# Debye temperature and Poisson's ratio in crystals of space group Im-3m

The table holds the Debye temperature and Poisson's ratio of 17 crystals of space group Im-3m. All values are my own calculations with PET-OMat-S, run in UPET 0.3.1.

```json
[
  {"crystal": "Cs4Cd3PbBr12", "elastic Debye temperature (K)": 143, "Poisson's ratio": 0.32},
  {"crystal": "GaNi4Ge3", "elastic Debye temperature (K)": 169, "Poisson's ratio": 0.46},
  {"crystal": "InNi4Ge3", "elastic Debye temperature (K)": 176, "Poisson's ratio": 0.45},
  {"crystal": "AlNi4Ge3", "elastic Debye temperature (K)": 224, "Poisson's ratio": 0.43},
  {"crystal": "Li4Pt", "elastic Debye temperature (K)": 243, "Poisson's ratio": 0.31},
  {"crystal": "Mg7Pd3", "elastic Debye temperature (K)": 261, "Poisson's ratio": 0.36},
  {"crystal": "Al12CuPt3", "elastic Debye temperature (K)": 263, "Poisson's ratio": 0.41},
  {"crystal": "Al12Cu3Pt", "elastic Debye temperature (K)": 279, "Poisson's ratio": 0.41},
  {"crystal": "Ta3Mo5", "elastic Debye temperature (K)": 322, "Poisson's ratio": 0.35},
  {"crystal": "CoW7", "elastic Debye temperature (K)": 348, "Poisson's ratio": 0.31},
  {"crystal": "Sc4AlRu3", "elastic Debye temperature (K)": 395, "Poisson's ratio": 0.29},
  {"crystal": "Sc4Al3Ru", "elastic Debye temperature (K)": 472, "Poisson's ratio": 0.24},
  {"crystal": "Ti4Fe3Co", "elastic Debye temperature (K)": 485, "Poisson's ratio": 0.31},
  {"crystal": "Al4NiRu3", "elastic Debye temperature (K)": 528, "Poisson's ratio": 0.26},
  {"crystal": "La4AlFe3O12", "elastic Debye temperature (K)": 541, "Poisson's ratio": 0.07},
  {"crystal": "La4Al3FeO12", "elastic Debye temperature (K)": 622, "Poisson's ratio": 0.23},
  {"crystal": "LiMg4B3N6", "elastic Debye temperature (K)": 685, "Poisson's ratio": 0.27}
]
```

The highest Debye temperature here belongs to LiMg4B3N6, at 685 K. At the other end is Cs4Cd3PbBr12, with 143 K. I see the Poisson's ratio and the Debye temperature moving in opposite directions in most cases: a crystal with a higher Poisson's ratio usually has a lower Debye temperature. An exception I find is Al12CuPt3, whose Poisson's ratio (0.41) is higher than that of Cs4Cd3PbBr12 (0.32) while its Debye temperature (263 K) is higher than that of Cs4Cd3PbBr12 (143 K). The Debye temperature along AlNi4Ge3 224 K, GaNi4Ge3 169 K, InNi4Ge3 176 K goes up at some steps and down at others. Averaged over the 3 crystals that contain iron, the Debye temperature is 549 K. For the rest it is 322 K.